The table lists ionisation energy and band gap for 7 films that contain sulfur. All values were calculated with PBEsol in the unnamed code.

```
crystal	crystal structure	film	ionisation energy (eV)	band gap (eV)
Zn2BeSe2S(11-20)	P3m1	5.7 Å	5.919	1.981
In3BiS6(010)	P2_1/m	3.9 Å	6.144	1.807
CaS(110)	rock salt	10.0 Å	4.324	1.867
KAgSb2S4(100)	C2	13.6 Å	4.731	1.222
SrS3(010)	Aea2	12.1 Å	4.877	1.167
Zn2Cd2TeS3(11-20)	P3m1	8.1 Å	5.442	1.532
SnSeS(110)	Imma	5.3 Å	5.681	0.975
```

The band gap ranges from 0.975 eV for SnSeS(110) to 1.981 eV for Zn2BeSe2S(11-20). In this table, the band gap does not follow the ionisation energy in any clear way.